### Computed band gaps, crystals of space group P-4m2

The table lists the band gaps of 11 crystals of space group P-4m2, calculated with WC in GPAW 26.7.0. Structures: relaxed in advance with PBEsol, not with the method used for these values. The mean atomic mass is given for reference. It comes from the formula, not from the calculations.

```
crystal        band gap (eV)  mean atomic mass (u)
GaBiN2                 0.000                 76.68
Ge3Sn                  0.000                 84.15
GaInAs2                0.000                 83.60
CsZrCuN2               0.505                 63.14
Li4Ti2SiGeO10          3.469                 21.34
KCuMoN2                0.000                 45.32
BeHgS2                 1.079                 68.43
Li4Ti2SiSnO10          3.261                 23.90
Li4Ti2SiPbO10          1.851                 28.82
InBN2                  0.883                 38.41
GaInBi2                0.000                150.63
```

The band gap decreases steadily down the group in the series Li4Ti2SiGeO10 3.469 eV, Li4Ti2SiSnO10 3.261 eV, Li4Ti2SiPbO10 1.851 eV. Sorting by band gap shows a tendency: a larger band gap is usually paired with a lower mean atomic mass. The tendency does not hold for BeHgS2 and KCuMoN2. Although BeHgS2 has the larger band gap, 1.079 eV against 0.000 eV, its mean atomic mass of 68.43 u is higher than the 45.32 u of KCuMoN2.